This table gives the band gaps of 15 crystals of two elements. The figures were calculated, using PBE0 within VASP. Before these calculations, the structures were relaxed using PBEsol, which is not the method used for the values here. Unlike the other columns, the mean atomic mass is fixed by the formula and was not computed.

```json
[
  {"crystal": "HgS", "structure": "P6_3mc", "band gap (eV)": 1.16, "mean atomic mass (u)": 116},
  {"crystal": "CdS", "structure": "NiAs type", "band gap (eV)": 2.46, "mean atomic mass (u)": 72},
  {"crystal": "Na3Bi", "structure": "P6_3/mmc", "band gap (eV)": 0.85, "mean atomic mass (u)": 69},
  {"crystal": "BiF3", "structure": "ReO3 type", "band gap (eV)": 4.87, "mean atomic mass (u)": 66},
  {"crystal": "SnC", "structure": "zinc blende", "band gap (eV)": 2.30, "mean atomic mass (u)": 65},
  {"crystal": "CdO", "structure": "rock salt", "band gap (eV)": 1.58, "mean atomic mass (u)": 64},
  {"crystal": "GaP", "structure": "zinc blende", "band gap (eV)": 2.98, "mean atomic mass (u)": 50},
  {"crystal": "SnO2", "structure": "P4_2/nmc", "band gap (eV)": 3.15, "mean atomic mass (u)": 50},
  {"crystal": "ZnO", "structure": "zinc blende", "band gap (eV)": 3.07, "mean atomic mass (u)": 41},
  {"crystal": "As2O3", "structure": "Pccn", "band gap (eV)": 4.80, "mean atomic mass (u)": 40},
  {"crystal": "TiO2", "structure": "I4_1/amd", "band gap (eV)": 4.38, "mean atomic mass (u)": 27},
  {"crystal": "BeS", "structure": "zinc blende", "band gap (eV)": 4.76, "mean atomic mass (u)": 21},
  {"crystal": "SiO2", "structure": "C2", "band gap (eV)": 8.30, "mean atomic mass (u)": 20},
  {"crystal": "SiO2", "structure": "I-42d", "band gap (eV)": 8.38, "mean atomic mass (u)": 20},
  {"crystal": "AlH3", "structure": "R-3c", "band gap (eV)": 4.44, "mean atomic mass (u)": 8}
]
```

The mean atomic mass and the band gap tend to move in opposite directions: a higher mean atomic mass mostly goes with a smaller band gap. The trend does not hold for BiF3 and ZnO. Although the mean atomic mass of BiF3 is higher (66 u against 41 u), its band gap of 4.87 eV is larger than the 3.07 eV of ZnO. For the band gap, the extremes are SiO2 (I-42d) (8.38 eV) and Na3Bi (0.85 eV), the former being the largest and the latter the smallest.